## Films that contain selenium, electron affinity, surface energy and band gap

Data: electron affinity, surface energy and band gap of 10 films that contain selenium, each value calculated in GPAW 26.7.0 with r2SCAN.

| crystal | crystal structure | film | electron affinity (eV) | surface energy (J/m²) | band gap (eV) |
|---|---|---|---|---|---|
| ZrSe2(100) | Pca2_1 | 13.3 Å | 3.23 | 0.80 | 1.12 |
| Mg3Se2S(11-20) | P3m1 | 6.2 Å | 2.85 | 0.59 | 3.30 |
| MgZnSeS(11-20) | R3m | 6.0 Å | 3.16 | 0.49 | 3.05 |
| MgZn2Se3(11-20) | P3m1 | 8.1 Å | 3.43 | 0.44 | 2.70 |
| Na2Se(110) | antifluorite | 9.7 Å | 2.20 | 0.39 | 2.59 |
| Mg5Te3Se2(100) | C2/m | 9.2 Å | 3.28 | 0.35 | 2.15 |
| Zn2TeSe(11-20) | P3m1 | 6.3 Å | 3.32 | 0.30 | 2.57 |
| Cd4TeSeS2(010) | Cm | 8.6 Å | 4.02 | 0.30 | 1.95 |
| Cd3TeSe2(110) | Cmc2_1 | 4.3 Å | 3.49 | 0.26 | 2.55 |
| CdHgSeS(11-20) | R3m | 4.2 Å | 4.01 | 0.25 | 1.84 |

The surface energy ranges from 0.25 J/m² for CdHgSeS(11-20) to 0.80 J/m² for ZrSe2(100). A higher surface energy generally goes with a smaller electron affinity.

Compare ZrSe2(100) with Na2Se(110): the surface energy is 0.80 J/m² and 0.39 J/m², so ZrSe2(100) has the higher surface energy. The electron affinity of ZrSe2(100) (3.23 eV) is nevertheless larger than that of Na2Se(110) (2.20 eV). Of the crystals in the table, 3 contain cadmium. Their mean surface energy is 0.27 J/m², against 0.48 J/m² for the remaining ones.